We calculated the elastic constant C11 and density of 14 crystals that contain tellurium with rev-vdW-DF2. The calculations used Quantum ESPRESSO 7.5. The table gives the results.

```
crystal    structure  C11 (GPa)  density (g/cm³)
BiTe       rock salt      112.2             8.29
As2Te2Se        R-3m       99.4             6.03
Ge2TeS           R3m      100.1             5.33
WTe2             R3m      131.0             9.41
WMoTe2Se2      P-6m2      158.9             8.34
SiBiTe3        P-31m       56.4             6.12
P2Te2Se         R-3m      114.0             5.39
WTe2        P6_3/mmc      131.8             9.48
In2TeSe          R3m       54.7             5.49
GeBiTe3        P-31m       56.4             6.49
InGeTe3        P-31m       68.4             5.94
TaWTe4         P-6m2      116.8             9.11
PbTe       rock salt      116.0             8.01
AlSiTe          R-3m       95.0             3.70
```

Crystals with a higher elastic constant C11 tend to have a higher density. P2Te2Se and GeBiTe3 go against this trend. The elastic constant C11 of P2Te2Se is higher (114.0 GPa against 56.4 GPa). Yet its density is lower: 5.39 g/cm³ against 6.49 g/cm³. The 4 crystals that contain tungsten have a mean elastic constant C11 of 134.6 GPa. The others have a mean of 87.3 GPa. The elastic constant C11 is highest for WMoTe2Se2, at 158.9 GPa, and lowest for In2TeSe, at 54.7 GPa.